## Computed band gaps of crystals of space group Pnma

The table lists the band gaps of 20 crystals of space group Pnma, which we calculate with revTPSS in VASP 6.6.1. A relaxation with r2SCAN precedes these calculations and fixes the structures. The formula alone fixes the mean atomic mass, so the calculations do not affect it. Some of these crystals exist only on paper, and calculations like these do not reveal whether every one of them can be made.

```
crystal  band gap (eV)  mean atomic mass (u)
BaGaBO4           3.86                 40.27
CuAsS             0.00                 56.84
GaPbBO4           3.26                 50.25
Al2Ru             0.00                 51.68
YCrO3             1.51                 37.78
PbF2              4.28                 81.73
Pd3P              0.00                 87.56
VCdO3             0.00                 42.27
CdSnO3            0.97                 55.82
AlSiP3            0.38                 29.60
Al2Os             0.00                 81.40
LaInO3            2.91                 60.35
PtSi              0.00                111.58
LiVPO5            0.59                 21.11
Mg2Ge             0.00                 40.41
Sc2Se3            0.31                 65.37
InBiO3            2.56                 74.36
GaSnBO4           3.07                 37.61
CsCSN             4.57                 47.75
CaCo2O4           0.80                 31.71
```

In this table, the band gap and the mean atomic mass show no clear relation.